# Single layers: maximum atomic spin moment, ionisation energy and electron affinity

For each of 13 single layers, the maximum atomic spin moment, ionisation energy and electron affinity were calculated with PBE in GPAW and entered in the table below. The crystal structures had been relaxed beforehand with PBEsol.

```
crystal     max. spin moment of an atom (μB)  ionisation energy (eV)  electron affinity (eV)
NiCl2O8                                 1.62                     7.8                    6.11
Li3Ga2FeS6                              3.42                     6.3                    6.01
VCrCl6                                  2.71                     5.9                    5.72
TiCrBr2Cl4                              2.84                     5.1                    4.93
TiCrBr5Cl                               2.86                     5.0                    4.82
TiCrBr6                                 2.87                     5.0                    4.81
CrCl3                                   2.69                     6.5                    4.64
CrGeTe3                                 2.79                     4.8                    4.61
CrBr3                                   2.74                     6.1                    4.48
CrI3                                    2.78                     5.6                    4.28
MnCdBr4                                 4.31                     5.9                    4.27
MnCdBr3Cl                               4.32                     6.0                    4.24
AlFeP2S6                                2.65                     4.4                    4.17
```

- The maximum atomic spin moment ranges from 1.62 μB for NiCl2O8 to 4.32 μB for MnCdBr3Cl.
- Ordering the crystals by electron affinity does not bring the maximum atomic spin moment into any recognisable order.
- The 6 crystals that contain bromine have a mean maximum atomic spin moment of 3.32 μB, the remainder one of 2.67 μB.